The table below lists the volume per atom and density of 14 crystals that contain antimony, calculated with PBE in the unnamed plane-wave code. The mean atomic mass column was taken from the formula, not from the calculations.

| crystal | structure | volume per atom (Å³) | density (g/cm³) | mean atomic mass (u) |
|---|---|---|---|---|
| GaRe2Sb3 | P6/mmm | 20.63 | 10.8 | 134.6 |
| RhSb | CsCl type | 18.32 | 10.2 | 112.3 |
| Lu2AlSb2 | Immm | 24.78 | 8.3 | 124.1 |
| PbSb3 | Cu3Au type | 29.00 | 8.2 | 143.1 |
| Cu3Sb2 | P6/mmm | 21.71 | 6.6 | 86.8 |
| Ge3Sb2 | R-3m | 23.89 | 6.4 | 92.3 |
| InSb | P6/mmm | 31.77 | 6.2 | 118.3 |
| Ge2Sb2Te5 | P-3m1 | 31.28 | 6.1 | 114.1 |
| Ge2Sb2O | I4/mmm | 22.96 | 5.9 | 81.0 |
| In3Sb2As | P3m1 | 34.21 | 5.4 | 110.5 |
| CaSb4 | P6/mmm | 33.64 | 5.2 | 105.4 |
| Ga4SbP3 | P-4m2 | 22.92 | 4.5 | 61.7 |
| Rb4SbP3 | I4/mmm | 44.44 | 2.6 | 69.6 |
| SbS5 | F-43m | 34.38 | 2.3 | 47.0 |

The density was highest for GaRe2Sb3 (10.8 g/cm³) and lowest for SbS5 (2.3 g/cm³). As a rule, where the mean atomic mass was higher, the density was higher too. The trend did not hold for Ge2Sb2Te5 compared with Cu3Sb2. Although Ge2Sb2Te5 had the higher mean atomic mass (114.1 u versus 86.8 u), its density (6.1 g/cm³) was lower than that of Cu3Sb2 (6.6 g/cm³). The lower density of Ge2Sb2Te5 compared with Cu3Sb2 came from its volume per atom of 31.28 Å³, against 21.71 Å³. Density equals mean atomic mass divided by volume per atom, so the larger volume outweighed the heavier atoms of Ge2Sb2Te5. RhSb and Ge2Sb2Te5 had nearly the same mean atomic mass (112.3 u and 114.1 u) but clearly different density: 10.2 g/cm³ against 6.1 g/cm³. It was taken into account that PBE usually overestimates volumes slightly, which makes densities slightly too low.